**Gap between filled and empty levels, maximum shift of a host atom, defect formation energy and maximum atomic spin moment of point defects in crystals that contain magnesium: calculated values**

Below, 13 point defects in crystals that contain magnesium are listed together with their gap between filled and empty levels, maximum shift of a host atom, defect formation energy and maximum atomic spin moment, which were obtained from r2SCAN calculations in VASP.

| crystal | crystal structure | defect | gap between filled and empty levels (eV) | max. shift of a host atom (Å) | defect formation energy (eV) | max. spin moment of an atom (μB) |
|---|---|---|---|---|---|---|
| Mg8SiGe3 | Pm-3m | Ge interstitial, cell of 25 atoms | 0.00 | 0.053 | 2.26 | 0.00 |
| SrMg2Bi2 | P-3m1 | Mg interstitial, cell of 31 atoms | 0.00 | 0.081 | 1.76 | 0.00 |
| MgSnP2 | I-42d | Mg vacancy, cell of 31 atoms | 0.00 | 0.104 | 4.42 | 0.20 |
| Mg2FeH6 | Fm-3m | H vacancy, cell of 35 atoms | 1.05 | 0.107 | 1.36 | 0.57 |
| MgZnO2 | R-3m | Zn vacancy, cell of 31 atoms | 0.00 | 0.134 | 5.38 | 0.28 |
| Mg3ZnO4 | Pm-3m | Zn vacancy, cell of 31 atoms | 0.00 | 0.135 | 4.32 | 0.14 |
| MgZn2O3 | I-4m2 | Mg vacancy, cell of 29 atoms | 0.00 | 0.214 | 8.81 | 0.27 |
| MgZn3O4 | P3m1 | Zn vacancy (site 1 of 3), cell of 31 atoms | 0.00 | 0.257 | 6.14 | 0.39 |
| Mg5ZnO6 | P31m | Mg vacancy (site 1 of 2), cell of 35 atoms | 0.00 | 0.263 | 9.31 | 0.41 |
| KMgScN2 | P-4m2 | Mg vacancy, cell of 39 atoms | 0.00 | 0.287 | 4.74 | 0.26 |
| MgSiAs2 | I-42d | As vacancy, cell of 31 atoms | 0.07 | 0.291 | 3.15 | 0.12 |
| MgSiN2 | I-42d | Si vacancy, cell of 31 atoms | 0.85 | 0.338 | 11.18 | 0.58 |
| Mg4ZnCdO6 | Cm | Mg vacancy (site 1 of 4), cell of 35 atoms | 0.00 | 0.505 | 9.01 | 0.45 |

A tendency is seen for the maximum shift of a host atom to rise with the defect formation energy: a higher defect formation energy mostly goes with a larger maximum shift of a host atom. One exception is given by the Zn vacancy in MgZnO2, whose defect formation energy (5.38 eV) is higher than that of the As vacancy in MgSiAs2 (3.15 eV) while its maximum shift of a host atom (0.134 Å) is smaller than that of the As vacancy in MgSiAs2 (0.291 Å). A further exception is found for the Mg vacancy in MgZn2O3 and the Mg vacancy in KMgScN2: the defect formation energy of the Mg vacancy in MgZn2O3 is higher (8.81 eV against 4.74 eV), yet its maximum shift of a host atom is smaller (0.214 Å against 0.287 Å). The largest maximum shift of a host atom in the table is found for the Mg vacancy in Mg4ZnCdO6 (0.505 Å), the smallest for the Ge interstitial in Mg8SiGe3 (0.053 Å). The energies listed are those of neutral defects, with the atoms added or removed taken from or given to the pure elements.